### Ionisation energy and minimum direct gap computed for a set of films that contain titanium

The table lists the ionisation energy and minimum direct gap of 10 films that contain titanium, calculated with r2SCAN in VASP 6.6.1. Before these calculations, the structures were relaxed with PBE.

```
crystal            crystal structure                   film  ionisation energy (eV)  minimum direct gap (eV)
TiNiSi(110)             half-Heusler                  7.9 Å                   4.202                      0.2
Ti2SO3(100)                        –  9 Å, S at the surface                   6.520                      0.3
HfTiC2(10-10)                   R-3m                  3.7 Å                   3.957                      0.7
TiTl2As2S6(10-10)                P-3                  5.7 Å                   5.118                      1.2
TiSiO4(100)                     Cmmm                 12.6 Å                   7.981                      1.7
TiSnO4(010)                     Cmmm                 13.4 Å                   7.659                      2.2
MgTiN2(001)                     Pnma                  3.6 Å                   4.816                      2.5
HfTiO4(010)                   P2_1/c                  9.5 Å                   7.944                      3.3
ZrTiO4(100)                    I-4m2                  7.8 Å                   7.111                      3.6
TiO2(010)                       Pnma                  7.5 Å                   8.071                      3.7
```

The minimum direct gap and the ionisation energy tend to rise together across the table. ZrTiO4(100) and TiSiO4(100) are one exception to this tendency: ZrTiO4(100) has the larger minimum direct gap (3.6 eV against 1.7 eV), yet its ionisation energy is lower (7.111 eV against 7.981 eV).

The values of ionisation energy span from 8.071 eV for TiO2(010) down to 3.957 eV for HfTiC2(10-10). The 6 crystals that contain oxygen have a mean ionisation energy of 7.548 eV. The others have a mean ionisation energy of 4.523 eV.